**Chlorine-doped crystals and their calculated change in volume per atom, distance to the site's neighbours and substitution energy**

For 10 chlorine-doped crystals, the following table gives the change in volume per atom, distance to the site's neighbours and substitution energy as calculated with SevenNet-0+D3(BJ) in SevenNet 0.13.0.

```json
[
  {"crystal": "ZrHf2Se4S2", "crystal structure": "Cm", "defect": "Cl-doped, cell of 27 atoms", "change in volume (%)": -0.1, "mean distance to neighbours (Å)": 2.65, "substitution energy (eV)": -0.95},
  {"crystal": "Bi2TeSe", "crystal structure": "P3m1", "defect": "Cl-doped, cell of 36 atoms", "change in volume (%)": -0.3, "mean distance to neighbours (Å)": 3.23, "substitution energy (eV)": -0.90},
  {"crystal": "Hf4TeSe6S", "crystal structure": "Pm", "defect": "Cl-doped, cell of 24 atoms", "change in volume (%)": -0.4, "mean distance to neighbours (Å)": 2.63, "substitution energy (eV)": -0.62},
  {"crystal": "Ba2LaRuO6", "crystal structure": "R-3", "defect": "Cl-doped, cell of 30 atoms", "change in volume (%)": 3.1, "mean distance to neighbours (Å)": 2.40, "substitution energy (eV)": 0.90},
  {"crystal": "LiNbO2", "crystal structure": "P6_3/mmc", "defect": "Cl-doped, cell of 32 atoms", "change in volume (%)": 1.6, "mean distance to neighbours (Å)": 2.32, "substitution energy (eV)": 2.96},
  {"crystal": "ScAlIn2O6", "crystal structure": "P-6m2", "defect": "Cl-doped, cell of 30 atoms", "change in volume (%)": 4.3, "mean distance to neighbours (Å)": 2.20, "substitution energy (eV)": 3.29},
  {"crystal": "Mg2Zn3O5", "crystal structure": "C2/m", "defect": "Cl-doped, cell of 30 atoms", "change in volume (%)": 5.1, "mean distance to neighbours (Å)": 2.38, "substitution energy (eV)": 3.67},
  {"crystal": "Y4ZnP4O", "crystal structure": "P-43m", "defect": "Cl-doped, cell of 40 atoms", "change in volume (%)": 1.8, "mean distance to neighbours (Å)": 2.51, "substitution energy (eV)": 4.26},
  {"crystal": "Mg2ZnO3", "crystal structure": "Immm", "defect": "Cl-doped, cell of 30 atoms", "change in volume (%)": 5.2, "mean distance to neighbours (Å)": 2.36, "substitution energy (eV)": 4.44},
  {"crystal": "Al2O3", "crystal structure": "R-3c", "defect": "Cl-doped, cell of 40 atoms", "change in volume (%)": 3.4, "mean distance to neighbours (Å)": 2.17, "substitution energy (eV)": 5.73}
]
```

Cl-doped Al2O3 has the highest substitution energy in the table, 5.73 eV, and Cl-doped ZrHf2Se4S2 has the lowest, -0.95 eV. The table shows a general tendency for the substitution energy to increase along with the change in volume per atom, although not in every case. Compared with Cl-doped Hf4TeSe6S, Cl-doped ZrHf2Se4S2 has a larger change in volume per atom, -0.1 % against -0.4 %, but a substitution energy that is lower, -0.95 eV against -0.62 eV. The defects are neutral, and their energies refer to atoms exchanged with the pure elements.